Crystals of three elements compared by effective hole mass and mean nearest-neighbour distance

The table lists effective hole mass and mean nearest-neighbour distance for 12 crystals of three elements, all calculated with LAK in VASP 6.6.1.

| crystal | hole mass (mₑ) | mean nearest-neighbour distance (Å) |
|---|---|---|
| GaAlAs2 (P-4m2) | 0.210 | 2.4852 |
| Sr3Si2Sb4 (C2/c) | 0.353 | 2.8138 |
| AlIn2N3 (P3m1) | 0.430 | 2.0328 |
| Sr3Si2As4 (C2/c) | 0.442 | 2.6351 |
| KSnP (P6_3mc) | 0.468 | 2.8522 |
| CsSnP (P6_3mc) | 0.481 | 2.9698 |
| LuSiO (R-3m) | 0.661 | 2.2768 |
| HfTiO4 (R-3m) | 0.663 | 2.1148 |
| HfSiO4 (R-3m) | 0.980 | 1.9360 |
| MgTi2O5 (Cmcm) | 1.082 | 1.9058 |
| LiNbO3 (R3c) | 1.894 | 1.9345 |
| ScAlN2 (P3m1) | 3.175 | 1.9475 |

The mean nearest-neighbour distance and the effective hole mass tend to move in opposite directions: a crystal whose mean nearest-neighbour distance is larger usually has a smaller effective hole mass. Against the trend, the effective hole mass of CsSnP (0.481 mₑ) is larger than that of GaAlAs2 (0.210 mₑ), even though the mean nearest-neighbour distance of CsSnP is larger, 2.9698 Å against 2.4852 Å. For LiNbO3 and ScAlN2, similar values of mean nearest-neighbour distance, 1.9345 Å and 1.9475 Å, come with distinct values of effective hole mass, 1.894 mₑ and 3.175 mₑ.